Calculated values of density, formation energy and lattice parameter a for 7 crystals of space group P6/mmm that contain zinc follow. Method: SevenNet-0. Program: SevenNet.

\begin{tabular}{lrrr}
\hline
crystal & density (g/cm³) & formation energy (eV/atom) & a (Å) \\
\hline
Zn4NiCu & 8.09 & -0.117 & 4.2187 \\
Zn4CuRu & 8.57 & -0.088 & 4.2393 \\
Zn4FeCu & 7.82 & 0.030 & 4.2427 \\
Zn2Bi & 8.41 & 0.182 & 4.4021 \\
CaZn2 & 4.31 & -0.288 & 4.5381 \\
Mn3ZnGe2 & 6.97 & -0.029 & 5.1273 \\
CaZn5 & 5.68 & -0.241 & 5.3795 \\
\hline
\end{tabular}

Crystals with a higher density mostly have a smaller lattice parameter a. Zn4CuRu is an exception: its density is higher than that of Zn4NiCu (8.57 g/cm³ against 8.09 g/cm³), yet its lattice parameter a is larger (4.2393 Å against 4.2187 Å). Of these crystals, CaZn5 has the largest lattice parameter a, at 5.3795 Å, and Zn4NiCu the smallest lattice parameter a, at 4.2187 Å.